## A table of shear modulus and longitudinal speed of sound for crystals of three elements

The values in the following table, the shear modulus and longitudinal speed of sound of 8 crystals of three elements, were obtained from PET-OMat-S calculations in UPET.

```
crystal	structure	shear modulus (GPa)	longitudinal speed of sound (km/s)
TiPt2Mo5	P-4m2	71.76	5.20
Nb4VN5	C2/m	106.16	7.31
TaNbN2	C2	215.04	7.38
LaNi2Cu3	Cmmm	47.22	4.66
KMgAs	P4/nmm	17.70	4.22
Mg3FeB8	Cmmm	137.21	10.17
Pd2SiGe	P4mm	39.88	4.69
Nb3Al3Ru2	Pmm2	63.93	5.92
```

Crystals with a higher shear modulus tend to have a higher longitudinal speed of sound as well. TiPt2Mo5 and Nb3Al3Ru2 provide a counterexample. The shear modulus of TiPt2Mo5 is higher (71.76 GPa against 63.93 GPa), but the longitudinal speed of sound of TiPt2Mo5 is lower (5.20 km/s against 5.92 km/s).